The table lists the calculated Debye temperature and formation energy of 8 crystals that contain gallium. All values were obtained with PBE in VASP.

```
crystal     structure  elastic Debye temperature (K)  formation energy (eV/atom)
Al5GaN6            R3                          844.8                       -1.25
Al2GaB2N5         R3m                          812.7                       -0.79
Ga6PN5           P31m                          560.8                       -0.36
Sr2GaSbO6      P4/mmm                          548.5                       -2.17
Ga2PN          Pmc2_1                          486.7                       -0.28
GaCd2Ni3       P4/mmm                          296.9                       -0.12
Al2GaInSb4       Pmm2                          245.3                       -0.14
GaIn2Sb3         Imm2                          205.2                       -0.13
```

Ordering the crystals by Debye temperature shows that the formation energy is generally lower where the Debye temperature is higher. Al2GaB2N5 and Sr2GaSbO6 depart from this tendency. The Debye temperature of Al2GaB2N5 is higher (812.7 K against 548.5 K), but its formation energy is higher (-0.79 eV/atom against -2.17 eV/atom).